For 13 point defects in crystals that contain zinc, maximum gap near the Fermi level, distance to the site's neighbours, change in volume per atom and maximum atomic spin moment were calculated with r2SCAN, using the unnamed plane-wave code. The results are collected below.

| crystal | crystal structure | defect | max. gap near the Fermi level (eV) | mean distance to neighbours (Å) | change in volume (%) | max. spin moment of an atom (μB) |
|---|---|---|---|---|---|---|
| ZnSiN2 | Pna2_1 | Sb-doped, cell of 32 atoms | 2.10 | 2.054 | 4.06 | 0.200 |
| ZnSnP2 | I-42d | Mo-doped, cell of 40 atoms | 0.82 | 2.376 | −0.92 | 1.260 |
| ZnS | zinc blende | 25% Co | 1.28 | 2.299 | −1.26 | 2.430 |
| ZnCu2GeS4 | I-42m | 5% Cl | 0.35 | 2.533 | 1.43 | 0.196 |
| MnZn4Se5 | R3m | Al-doped, cell of 30 atoms | 0.28 | 2.415 | −0.97 | 4.159 |
| Zn4SeS3 | P-43m | In-doped, cell of 32 atoms | 1.55 | 2.634 | 2.45 | 0.166 |
| Mg2ZnO3 | P-3m1 | Cu-doped, cell of 54 atoms | 2.40 | 2.134 | −0.10 | 0.666 |
| ZnF2 | Pbcn | 12.5% Cu | 1.73 | 2.028 | −0.15 | 0.790 |
| ZnTe | zinc blende | Cr-doped, cell of 32 atoms | 1.20 | 2.704 | 0.52 | 3.846 |
| TiZnO3 | R-3 | In-doped, cell of 40 atoms | 3.29 | 2.163 | 1.70 | 0.319 |
| ZnO | wurtzite | Pt-doped, cell of 36 atoms | 0.63 | 2.170 | 1.09 | 1.050 |
| Cu2ZnSnSe4 | I-4 | Mo-doped, cell of 32 atoms | 0.30 | 2.457 | −1.26 | 1.501 |
| ZnGeN2 | Pna2_1 | Si-doped, cell of 32 atoms | 0.70 | 2.255 | 4.58 | 0.246 |

At 4.159 μB, the maximum atomic spin moment of Al-doped MnZn4Se5 is the largest in the table. At 0.166 μB, that of In-doped Zn4SeS3 is the smallest. In general, the change in volume per atom decreases as the maximum atomic spin moment increases, though not in every case.

Compare Cr-doped ZnTe and Mo-doped ZnSnP2. With 3.846 μB, the maximum atomic spin moment of Cr-doped ZnTe is larger than the 1.260 μB of Mo-doped ZnSnP2, yet its change in volume per atom, 0.52 %, is larger than −0.92 %. A further case is Pt-doped ZnO against Cu-doped Mg2ZnO3. Although Pt-doped ZnO has the larger maximum atomic spin moment (1.050 μB versus 0.666 μB), its change in volume per atom is larger, at 1.09 % compared with −0.10 % for Cu-doped Mg2ZnO3.